The following table holds calculated net spin moment per atom, volume per atom and density for 6 crystals that contain niobium. The calculations used PBEsol and were run in GPAW. The column of mean atomic mass follows from the chemical formula and was not calculated.

| crystal | structure | net moment per atom (μB) | volume per atom (Å³) | mean atomic mass (u) | density (g/cm³) |
|---|---|---|---|---|---|
| TaNbCo4 | F-43m | 0.12 | 12.269 | 84.9 | 11.49 |
| NbVSn2O8 | Immm | 0.16 | 11.569 | 42.4 | 6.09 |
| NbCo2 | P6_3/mmc | 0.27 | 12.290 | 70.3 | 9.49 |
| NbCrN2 | P3m1 | 0.32 | 11.399 | 43.2 | 6.30 |
| NbCr2AlTe6 | R3 | 0.42 | 23.711 | 98.9 | 6.93 |
| NbFe3 | Fm-3m | 1.28 | 12.403 | 65.1 | 8.72 |

Of the crystals in the table, TaNbCo4 has the highest density, 11.49 g/cm³, and NbVSn2O8 the lowest density, 6.09 g/cm³. On the whole, a higher mean atomic mass goes with a higher density.

NbCr2AlTe6 and NbCo2 go against this tendency: NbCr2AlTe6 has the higher mean atomic mass of the two (98.9 u against 70.3 u), yet its density, 6.93 g/cm³, is lower than that of NbCo2, 9.49 g/cm³. The volume per atom of NbCr2AlTe6 is 23.711 Å³, while that of NbCo2 is 12.290 Å³. This difference outweighs the heavier atoms of NbCr2AlTe6 and makes it the less dense crystal.